Lattice parameter a and density of crystals with the cubic perovskite structure

The table lists lattice parameter a and density for 8 crystals with the cubic perovskite structure, calculated with PBE in CP2K 2026.2. Atomic masses were taken from the formulas. They are not calculation output.

<table>
<tr><th>crystal</th><th>a (Å)</th><th>mean atomic mass (u)</th><th>density (g/cm³)</th></tr>
<tr><td>NaTaO3</td><td>3.952</td><td>50.39</td><td>6.77</td></tr>
<tr><td>NaMgF3</td><td>3.986</td><td>20.86</td><td>2.74</td></tr>
<tr><td>LiMgF3</td><td>3.948</td><td>17.65</td><td>2.38</td></tr>
<tr><td>CsCuCl3</td><td>5.010</td><td>60.56</td><td>4.00</td></tr>
<tr><td>SrMoO3</td><td>4.009</td><td>46.31</td><td>5.97</td></tr>
<tr><td>AlInO3</td><td>3.719</td><td>37.96</td><td>6.13</td></tr>
<tr><td>BaCuH3</td><td>3.936</td><td>40.78</td><td>5.55</td></tr>
<tr><td>KMgF3</td><td>4.057</td><td>24.08</td><td>2.94</td></tr>
</table>

- As a rule, the mean atomic mass is higher in crystals whose density is higher.
- AlInO3 and CsCuCl3 go against this tendency. AlInO3 has the higher density (6.13 g/cm³ against 4.00 g/cm³), yet its mean atomic mass is lower: 37.96 u against 60.56 u.
- Despite heavier atoms, CsCuCl3 is less dense than AlInO3. Its atoms take up more room, 25.15 Å³ per atom against 10.29 Å³. With density equal to mean atomic mass over volume per atom, that explains the difference.
- In the series LiMgF3 2.38 g/cm³, NaMgF3 2.74 g/cm³, KMgF3 2.94 g/cm³, each step down the group gives a higher value of density.
- For the 3 crystals that contain fluorine, the mean density comes to 2.69 g/cm³. The other crystals give 5.68 g/cm³.
- Of all entries, NaTaO3 shows the highest density (6.77 g/cm³) and LiMgF3 the lowest (2.38 g/cm³).